In the following table, 11 nitrogen-doped crystals that contain carbon are compared by their change in volume per atom, density of states near the Fermi level and substitution energy. These values come from calculations with PBE in the unnamed code.

```
crystal	crystal structure	defect	change in volume (%)	DOS within 0.4 eV of the Fermi level (states/eV per atom)	substitution energy (eV)
SnGeSiC	R3m	N-doped, cell of 28 atoms	0.55	0.1	-0.440
SnC	P3m1	N-doped, cell of 24 atoms	0.32	0.2	-0.003
La6In2CO	P4/mmm	N-doped, cell of 40 atoms	0.31	0.7	2.796
Si3GeSn2C4	P3m1	N-doped, cell of 40 atoms	0.27	0.1	0.238
TaMoC2	P-6m2	N-doped, cell of 48 atoms	-0.22	0.5	-1.677
TaSi5C6	P3m1	N-doped, cell of 48 atoms	-0.38	0.2	-0.727
TiNbInC	P-6m2	N-doped, cell of 32 atoms	-0.42	0.4	-1.093
NbSiC2	P3m1	N-doped, cell of 32 atoms	-0.65	0.3	-1.217
Ti3WC2	Ima2	N-doped, cell of 24 atoms	-0.67	0.7	-1.107
Ti8C5	R-3m	N-doped, cell of 26 atoms	-0.68	0.5	-1.917
VSi3C4	P3m1	N-doped, cell of 32 atoms	-0.72	0.3	-1.161
```

The substitution energy ranges from -1.917 eV for N-doped Ti8C5 up to 2.796 eV for N-doped La6In2CO. As a rough trend, the change in volume per atom is larger for crystals whose substitution energy is higher. N-doped Ti3WC2 departs from this tendency: its substitution energy is higher than that of N-doped TaMoC2 (-1.107 eV against -1.677 eV), yet its change in volume per atom is smaller (-0.67 % against -0.22 %).